## Crystals of three elements, calculated mean nearest-neighbour distance, formation energy and density

Calculated mean nearest-neighbour distance, formation energy and density of 15 crystals of three elements (r2SCAN, VASP). The formula alone gives the mean atomic mass. It is not a calculated result.

```
crystal	structure	mean atomic mass (u)	mean nearest-neighbour distance (Å)	formation energy (eV/atom)	density (g/cm³)
AgPd2Sn	P4/mmm	110	2.8068	-0.31	10.773
Ta2NbGe6	C222	99	2.6606	-0.24	10.226
CdCo2Ge	Heusler	76	2.5885	0.28	9.418
ZnSn2O3	P-3m1	58	2.3533	-0.93	7.041
ReW3O12	Cm	58	1.8231	-2.13	6.998
Cd3SiO	Imma	76	2.4320	-0.17	6.715
NbCuO3	R-3c	41	1.9832	-2.15	6.156
Ti6AlSn	P-6m2	54	2.8810	-0.31	5.205
Cu3SbS4	Amm2	55	2.2996	-0.26	4.908
Sc2CuO4	I4/mmm	31	2.0085	-2.81	4.843
ZrTi7Si8	Pmmm	41	2.6427	-0.52	4.542
Ca4SbAs	I4mm	59	3.0835	-1.08	3.335
Li3BrO	Pm-3m	23	2.1419	-1.90	3.131
LiBO2	I-42d	12	1.5992	-2.61	2.897
Mg2PBr	P-6m2	40	2.6479	-0.91	2.724
```

In most cases a crystal with a higher mean atomic mass also has a higher formation energy. Compared with ZrTi7Si8, ReW3O12 has the higher mean atomic mass (58 u against 41 u), yet its formation energy of -2.13 eV/atom is lower than the -0.52 eV/atom of ZrTi7Si8. Another exception: Ca4SbAs exceeds Ti6AlSn in mean atomic mass (59 u against 54 u), while its formation energy of -1.08 eV/atom is lower than the -0.31 eV/atom of Ti6AlSn.